Below are the volume per atom and band gap of 6 crystals of space group P-43m, as calculated using N12 in VASP.

| crystal | volume per atom (Å³) | band gap (eV) |
|---|---|---|
| BeCu3Te4 | 23.844 | 0.00 |
| BeCu3S4 | 16.139 | 0.00 |
| CuBC4N4 | 15.537 | 3.45 |
| AlIn3N4 | 13.875 | 0.66 |
| Al3InN4 | 11.257 | 2.67 |
| BeCu3O4 | 9.826 | 0.00 |

In this table there is no clear relationship between volume per atom and band gap. BeCu3Te4 shows the largest volume per atom in the table, at 23.844 Å³, whilst BeCu3O4 shows the smallest, at 9.826 Å³.